### Table of computed mean nearest-neighbour distance, surface energy, work function and density of states near the Fermi level for films with (001) faces that contain phosphorus

This table collects the calculated mean nearest-neighbour distance, surface energy, work function and density of states near the Fermi level of 9 films with (001) faces that contain phosphorus. Quantum ESPRESSO serves for all calculations, which use PBEsol.

```
crystal     crystal structure    film  mean nearest-neighbour distance (Å)  surface energy (J/m²)  work function (eV)  DOS within 0.2 eV of the Fermi level (states/eV per atom)
SiP2(001)                Pa-3  11.4 Å                               2.2193                   0.73                5.06                                                       0.11
YP(001)             rock salt  22.4 Å                               2.7779                   0.85                4.23                                                       0.11
MoP4(001)                C2/c  10.8 Å                               2.2212                   1.18                4.90                                                       0.30
SrSnP(001)             P4/nmm   8.9 Å                               2.6212                   0.88                4.59                                                       0.48
NbPS(001)                Immm   5.9 Å                               2.4203                   1.57                5.03                                                       0.49
WP(001)                  Pnma   9.3 Å                               2.4366                   2.47                4.89                                                       0.54
ZrNbP(001)               Pnma   4.1 Å                               2.5387                   2.26                3.93                                                       0.81
FeCoP(001)               Pnma   6.5 Å                               2.1784                   2.42                4.63                                                       0.83
Co2P(001)                Pnma  13.1 Å                               2.1664                   2.34                4.97                                                       1.19
```

SiP2(001) has the largest work function in the table (5.06 eV), and ZrNbP(001) has the smallest work function (3.93 eV). The mean nearest-neighbour distance and the work function run in opposite directions: where the mean nearest-neighbour distance is larger, the work function is usually smaller. Compared with FeCoP(001), NbPS(001) has a larger mean nearest-neighbour distance (2.4203 Å against 2.1784 Å), yet a larger work function (5.03 eV against 4.63 eV), contrary to the trend.